Results for crystals of two elements: Fermi velocity, density of states near the Fermi level and density

The following table holds results for 7 crystals of two elements, namely their Fermi velocity, density of states near the Fermi level and density. These were computed with HISS+SOC in the unnamed code.

```
crystal           mean Fermi velocity (×10⁵ m/s)  DOS within 0.2 eV of the Fermi level (states/eV per atom)  density (g/cm³)
AuPb (NiAs type)                            11.6                                                       0.31           13.513
AuSn (NiAs type)                            12.7                                                       0.29           11.638
AuSi (NiAs type)                            10.4                                                       0.29           10.666
V3W (P4/mmm)                                 5.5                                                       0.85           10.178
AlRu (CsCl type)                             6.9                                                       0.56            8.174
V3Mo (P4/mmm)                                5.7                                                       0.88            7.632
NbV3 (P4/mmm)                                4.5                                                       1.32            7.176
```

The two ends of the density column are AuPb, whose value of 13.513 g/cm³ is the highest, and NbV3, whose value of 7.176 g/cm³ is the lowest. The density mostly follows the Fermi velocity, so that a higher Fermi velocity tends to come with a higher density. One exception is AuSn compared with AuPb: its Fermi velocity is higher, 12.7 ×10⁵ m/s against 11.6 ×10⁵ m/s, but its density of 11.638 g/cm³ is lower than the 13.513 g/cm³ of AuPb. If only the 3 crystals that contain gold are considered, the mean density is 11.939 g/cm³. The remaining crystals give a mean of 8.290 g/cm³.